### Calculated values of work function and density of states near the Fermi level for films that contain tungsten

We calculated the work function and density of states near the Fermi level of 8 films that contain tungsten with PBE in SIESTA. The table reports the results. The structures used here come from an earlier relaxation with PBEsol.

| crystal | crystal structure | film | work function (eV) | DOS within 0.2 eV of the Fermi level (states/eV per atom) |
|---|---|---|---|---|
| FeCo2WP2(100) | Pmn2_1 | 7.2 Å | 4.457 | 0.998 |
| W2SiGe(11-20) | P-6m2 | 6.3 Å | 4.244 | 0.436 |
| HfWO4(010) | Cmmm | 3.5 Å | 4.515 | 0.484 |
| NbWMo(100) | Fmm2 | 6.3 Å | 3.387 | 1.370 |
| WSi2(110) | I4/mmm | 11.3 Å | 4.191 | 0.442 |
| Ta2W(010) | Fmmm | 11.5 Å | 4.470 | 0.988 |
| Nb2W5(001) | C2/m | 15.7 Å | 3.289 | 0.657 |
| WP(11-20) | WC type | 11.2 Å | 4.495 | 0.550 |

The work function and the density of states near the Fermi level show no clear relation in this table. The work function hardly separates FeCo2WP2(100) (4.457 eV) from WP(11-20) (4.495 eV). The density of states near the Fermi level does, with 0.998 states/eV per atom against 0.550 states/eV per atom. The density of states near the Fermi level ranges from 0.436 states/eV per atom for W2SiGe(11-20) to 1.370 states/eV per atom for NbWMo(100).